The density, minimum optical phonon frequency, maximum zone-centre phonon frequency without LO shift and volume per atom of 16 crystals that contain indium were computed with MACE-MPA-0 in MACE. The table collects the results.

| crystal | structure | density (g/cm³) | min. optical phonon at Γ (cm⁻¹) | max. phonon at Γ, no LO shift (cm⁻¹) | volume per atom (Å³) |
|---|---|---|---|---|---|
| InCd2Pd | F-43m | 9.31 | 53.9 | 123 | 19.88 |
| InAu4Sb | F-43m | 13.32 | -40.5 | 176 | 21.28 |
| In4CuPd | I422 | 8.50 | 63.7 | 177 | 20.49 |
| CaInAgSe3 | Cm | 4.41 | 23.2 | 209 | 31.34 |
| InCo2Sb | C2/m | 8.82 | 67.6 | 226 | 16.68 |
| Ti2InCu | I4/mmm | 6.70 | 103.4 | 234 | 16.98 |
| In2TeS | Fmmm | 5.18 | -28.9 | 305 | 31.18 |
| InBiO2 | P4mm | 7.56 | 72.2 | 374 | 19.53 |
| In3O4 | Fd-3m | 6.50 | 76.5 | 440 | 14.90 |
| Be3InSb2P | P-6m2 | 4.98 | -259.0 | 495 | 19.83 |
| GaIn2N3 | P-3m1 | 7.96 | 75.8 | 526 | 11.87 |
| InAu2BiO4 | P-3m1 | 9.51 | 32.5 | 545 | 17.06 |
| YScIn2O6 | R3 | 5.71 | 134.0 | 580 | 13.36 |
| ScIn2Cu3O6 | P-3m1 | 5.57 | 27.1 | 675 | 13.94 |
| Al2GaInO6 | P-3m1 | 5.27 | 93.8 | 704 | 10.53 |
| La2TiInO6 | P4/mmm | 6.65 | -158.0 | 780 | 13.40 |

The highest maximum zone-centre phonon frequency without LO shift in the table is that of La2TiInO6, 780 cm⁻¹. The lowest is that of InCd2Pd, 123 cm⁻¹. There is a tendency for the maximum zone-centre phonon frequency without LO shift to decrease as the volume per atom increases. Compare Be3InSb2P and InCo2Sb. The volume per atom is 19.83 Å³ for Be3InSb2P and 16.68 Å³ for InCo2Sb. The maximum zone-centre phonon frequency without LO shift of Be3InSb2P, 495 cm⁻¹, is nevertheless higher than that of InCo2Sb, 226 cm⁻¹. Averaged over the 7 crystals that contain oxygen, the maximum zone-centre phonon frequency without LO shift is 585 cm⁻¹. The other crystals average 275 cm⁻¹. The volume per atom of Ti2InCu (16.98 Å³) is close to that of InAu2BiO4 (17.06 Å³). The maximum zone-centre phonon frequency without LO shift, however, is 234 cm⁻¹ for Ti2InCu and 545 cm⁻¹ for InAu2BiO4. A negative entry in the phonon table marks an imaginary frequency. The corresponding structure is therefore not stable in the form shown.